Crystals that contain zirconium: density of states near the Fermi level, mean nearest-neighbour distance and density

For 10 crystals that contain zirconium we compute the density of states near the Fermi level, mean nearest-neighbour distance and density with PBEsol, using Quantum ESPRESSO, and collect the results in the table below.

```
crystal,DOS within 0.2 eV of the Fermi level (states/eV per atom),mean nearest-neighbour distance (Å),density (g/cm³)
ZrTi2N2O (I4mm),0.5,2.10,6.197
ZrTiN2 (Pmmn),0.4,2.15,6.544
ZrTiTaSi6 (P2),0.3,2.58,6.108
Zr2Cu (I4/mcm),1.3,2.69,7.438
ZrRuSb (P31m),0.5,2.70,9.310
Ba2ZrTiSe6 (P-3m1),0.3,2.76,5.685
Zr2Ir (I4/mcm),1.2,2.79,10.556
ZrTa2 (I4/mmm),1.3,2.84,13.093
ZrAg (P4/nmm),0.6,2.88,8.529
Zr3Hf (P-6m2),1.0,3.13,8.431
```

The 4 crystals that contain titanium have a mean density of states near the Fermi level of 0.4 states/eV per atom, the others one of 1.0 states/eV per atom. The table shows a general tendency for the density to rise as the density of states near the Fermi level rises. One exception concerns Zr2Cu and ZrRuSb: Zr2Cu has the higher density of states near the Fermi level, 1.3 states/eV per atom compared with 0.5 states/eV per atom, but its density, 7.438 g/cm³, is lower than the 9.310 g/cm³ of ZrRuSb.